## Density of states near the Fermi level and maximum atomic spin moment for a set of point defects in crystals that contain cobalt: calculated values

Listed below are 8 point defects in crystals that contain cobalt together with their density of states near the Fermi level and maximum atomic spin moment. Each value is the result of an LDA calculation performed in SIESTA 5.4.2. All calculations were performed on structures that had been relaxed beforehand with PBEsol.

| crystal | crystal structure | defect | DOS within 0.4 eV of the Fermi level (states/eV per atom) | max. spin moment of an atom (μB) |
|---|---|---|---|---|
| CoO | R-3m | Co vacancy, cell of 27 atoms | 0.9 | 2.2 |
| Co2Cu | P-3m1 | 12.5% Fe | 1.0 | 2.2 |
| Ba3SrCo4O12 | Pm | 25% Fe | 0.4 | 1.9 |
| CoPt | P4/mmm | 6.25% Ir | 1.3 | 1.7 |
| YCo5 | P6/mmm | 10% Ni | 1.6 | 1.3 |
| Al5CoW2 | P4/mmm | Cd-doped, cell of 32 atoms | 0.6 | 1.2 |
| CaCo2As2 | I4/mmm | As vacancy, cell of 24 atoms | 0.8 | 0.4 |
| Ti2Al3Co | P4mm | 8.33% Zn | 0.8 | 0.1 |

No crystal in the table exceeds the density of states near the Fermi level of YCo5 with 10% Ni, which is 1.6 states/eV per atom, and none falls below that of Ba3SrCo4O12 with 25% Fe, which is 0.4 states/eV per atom. Sorting the crystals by density of states near the Fermi level does not bring out any consistent trend in the maximum atomic spin moment.